For 14 lithium interstitials, the maximum shift of a host atom and defect formation energy listed here were calculated with SevenNet-l3i5+D3(BJ), using SevenNet.

| crystal | crystal structure | defect | max. shift of a host atom (Å) | defect formation energy (eV) |
|---|---|---|---|---|
| In6Se5S | Cm | Li interstitial, cell of 37 atoms | 0.186 | −1.612 |
| Zn5CdS6 | P3m1 | Li interstitial, cell of 37 atoms | 0.127 | −0.638 |
| Al2SbAs | R3m | Li interstitial, cell of 29 atoms | 0.106 | −0.223 |
| ZrO2 | CdI2 type | Li interstitial, cell of 28 atoms | 0.380 | −2.084 |
| AlN | wurtzite | Li interstitial, cell of 49 atoms | 0.154 | 1.351 |
| GeSeS | I2_12_12_1 | Li interstitial, cell of 37 atoms | 0.256 | −2.091 |
| Y2O3 | Ia-3 | Li interstitial, cell of 41 atoms | 0.191 | 0.265 |
| InAlN2 | P3m1 | Li interstitial, cell of 37 atoms | 0.113 | −0.085 |
| B | R-3m | Li interstitial, cell of 49 atoms | 0.045 | −1.530 |
| MgCl2 | R-3m | Li interstitial, cell of 37 atoms | 0.093 | −1.534 |
| MgZnO2 | Cmmm | Li interstitial, cell of 33 atoms | 0.290 | −0.507 |
| GeSn3O8 | P2/m | Li interstitial, cell of 25 atoms | 0.266 | −1.088 |
| Ba4Ti2PtO10 | Cmce | Li interstitial, cell of 35 atoms | 0.496 | −0.916 |
| NaLiTaNbO6 | R3 | Li interstitial, cell of 41 atoms | 0.437 | −1.395 |

Across these crystals, the maximum shift of a host atom does not follow the defect formation energy in any evident way. The 6 crystals that contain oxygen have a mean maximum shift of a host atom of 0.343 Å, the others one of 0.135 Å.

Defect energies refer to neutral defects, with atoms exchanged with the pure elements.